The table lists band gap and volume per atom for 12 crystals of three elements, calculated with PBE0 in the unnamed plane-wave code. Mean atomic masses are taken from the formulas, not from the calculations.

| crystal | band gap (eV) | volume per atom (Å³) | mean atomic mass (u) |
|---|---|---|---|
| H4NF (P6_3mc) | 8.59 | 10.1 | 6 |
| LiHS (Ama2) | 5.39 | 15.7 | 13 |
| Mg2SO (P3m1) | 3.35 | 16.9 | 24 |
| Al2GaP3 (P3m1) | 2.91 | 20.5 | 36 |
| Mg3SnO (Pm-3m) | 1.12 | 16.4 | 42 |
| BaZrO3 (cubic perovskite) | 5.47 | 14.7 | 55 |
| BaHCl (P4/nmm) | 5.11 | 23.3 | 58 |
| Ga3BAs4 (Amm2) | 1.58 | 20.4 | 65 |
| GaGeTe (R-3m) | 1.52 | 28.7 | 90 |
| MgHgSe2 (P-4m2) | 2.11 | 27.8 | 96 |
| Cd2TeSe (P-4m2) | 1.92 | 32.0 | 108 |
| Cs2SnI6 (Fm-3m) | 1.65 | 46.1 | 127 |

Where the mean atomic mass is higher, the volume per atom is mostly larger as well. The trend does not hold for BaZrO3 and Mg2SO. With 55 u against 24 u, the mean atomic mass of BaZrO3 is higher, while its volume per atom, 14.7 Å³ against 16.9 Å³, is smaller.

Of the crystals listed, Cs2SnI6 has the largest volume per atom (46.1 Å³) and H4NF the smallest volume per atom (10.1 Å³). Averaged over the 3 crystals that contain oxygen, the volume per atom is 16.0 Å³. For the rest it is 25.0 Å³.